# Calculated c-axis Drude plasma energy, density and product of resistivity and mean free path of crystals that contain ruthenium

Calculated with r2SCAN in the unnamed plane-wave code, the c-axis Drude plasma energy, density and product of resistivity and mean free path of 14 crystals that contain ruthenium are collected in the table below.

```
crystal,c-axis Drude plasma energy (eV),density (g/cm³),resistivity × mean free path (×10⁻¹⁶ Ω m²)
IrRu (P-3m1),7.2,17.6,5.171
PtRu5 (P-6m2),5.9,14.0,5.564
NbIrRu2 (P4/mmm),7.5,13.8,5.704
TaNbRu2 (P4/mmm),5.2,12.5,8.271
TaAlRu2 (P4/mmm),2.4,11.7,28.148
Ru2Mo (I4/mmm),6.8,11.6,4.495
NbRuMo2 (P4/mmm),6.2,10.2,7.108
Cu2Ru (CdI2 type),5.5,10.2,6.340
RuMoSiC (P3m1),3.1,8.2,9.199
RuB2 (P6_3/mmc),5.6,7.7,15.720
AlRu (P3m1),3.2,7.5,13.136
Ru2SiGe3 (P3m1),2.7,7.3,20.836
YRu2Si2 (I4/mmm),5.5,7.0,13.501
NbAl2Ru (I-4m2),5.7,6.8,14.201
```

Among these crystals, IrRu has the highest density, at 17.6 g/cm³, while NbAl2Ru has the lowest, at 6.8 g/cm³. Crystals with a larger product of resistivity and mean free path mostly have a lower density. The tendency does not hold for TaAlRu2 and AlRu. Of the two, TaAlRu2 has the larger product of resistivity and mean free path (28.148 ×10⁻¹⁶ Ω m² against 13.136 ×10⁻¹⁶ Ω m²), while its density is higher: 11.7 g/cm³ against 7.5 g/cm³. On average, the density is 7.5 g/cm³ for the 3 crystals that contain silicon and 11.2 g/cm³ for the rest.